### Films that contain zirconium: calculated work function and density of states near the Fermi level

Calculated with optB86b-vdW in VASP 6.6.1, the work function and density of states near the Fermi level of 11 films that contain zirconium are collected in the table below. Relaxation of the crystal structures had been carried out with PBEsol beforehand.

\begin{tabular}{lrrrr}
\hline
crystal & crystal structure & film & work function (eV) & DOS within 0.2 eV of the Fermi level (states/eV per atom) \\
\hline
ZrTiCu(001) & – & 11 Å, Ti at the surface & 4.0 & 1.03 \\
Zr2Ag(001) & – & 12 Å, Zr at the surface & 3.9 & 1.36 \\
ZrCo2Si2(100) & I4/mmm & 5.6 Å & 4.6 & 1.06 \\
ZrTiSi2Ge2(100) & C2 & 10.9 Å & 4.2 & 0.50 \\
Zr2Cu(001) & – & 11 Å, Zr at the surface & 4.2 & 1.60 \\
ZrHfAg(001) & – & 12 Å, Hf at the surface & 4.0 & 1.55 \\
Zr2HfN3(001) & Immm & 19.3 Å & 3.2 & 0.40 \\
ZrNiSi2(100) & Pmn2\_1 & 7.7 Å & 4.2 & 0.34 \\
ZrTi(10-10) & P-3m1 & 10.5 Å & 4.0 & 1.51 \\
Zr4CN(010) & Cmmm & 7.7 Å & 3.4 & 0.84 \\
ZrPtSi2(100) & Pmn2\_1 & 8.1 Å & 4.3 & 0.39 \\
\hline
\end{tabular}

The largest work function in the table belongs to ZrCo2Si2(100) (4.6 eV), the smallest to Zr2HfN3(001) (3.2 eV). Work function and density of states near the Fermi level do not appear to be related in any clear way here.